Here we compare 8 crystals of space group I4/m that contain sulfur. For each one the table gives the formation energy and mean nearest-neighbour distance. The values come from PBEsol calculations in GPAW.

```
crystal    formation energy (eV/atom)  mean nearest-neighbour distance (Å)
Sn5TeS4                        −0.393                               2.7806
Ba2CaWS6                       −1.434                               2.5555
Ag4TeS5                        −0.039                               2.5947
Pb5TeS4                        −0.483                               2.9092
Sr2CuSO6                       −1.743                               1.8964
Mg5TeS4                        −1.307                               2.5385
Cd5TeS4                        −0.460                               2.6339
Ba2CaReS6                      −1.296                               2.5364
```

The formation energy ranges from −1.743 eV/atom for Sr2CuSO6 to −0.039 eV/atom for Ag4TeS5. The mean nearest-neighbour distance and the formation energy tend to rise together. A larger mean nearest-neighbour distance usually goes with a higher formation energy. An exception is Pb5TeS4 against Ag4TeS5. Its mean nearest-neighbour distance is larger (2.9092 Å against 2.5947 Å), yet its formation energy is lower (−0.483 eV/atom against −0.039 eV/atom). Ba2CaWS6 and Ba2CaReS6 give one more counterexample. Here Ba2CaWS6 has the larger mean nearest-neighbour distance: 2.5555 Å versus 2.5364 Å. But the formation energy of Ba2CaWS6 is −1.434 eV/atom, and that value is lower than the −1.296 eV/atom of Ba2CaReS6. A similar mean nearest-neighbour distance does not mean a similar formation energy. Ba2CaWS6 has 2.5555 Å and Ag4TeS5 has 2.5947 Å, but the formation energy is −1.434 eV/atom for Ba2CaWS6 and −0.039 eV/atom for Ag4TeS5.